Single layers and their effective hole mass and minimum direct gap

This update covers 7 single layers, with the effective hole mass and minimum direct gap of each calculated with r2SCAN in VASP 6.6.1. The crystal structures were relaxed beforehand with PBE+D3(BJ).

```
crystal,hole mass (mₑ),minimum direct gap (eV)
ZrSe2,0.19,1.40
Sb2Te3,0.21,1.04
GaB3AsN3,0.25,1.01
HfS2,0.27,2.42
WMoSeS3,0.51,1.90
WMoSe4,0.53,1.65
ZrNCl,2.17,2.47
```

As a rough rule here, the larger the minimum direct gap, the larger the effective hole mass. ZrSe2 and GaB3AsN3 go against this. The minimum direct gap of ZrSe2 is larger (1.40 eV versus 1.01 eV), but its effective hole mass, 0.19 mₑ, is smaller than the 0.25 mₑ of GaB3AsN3.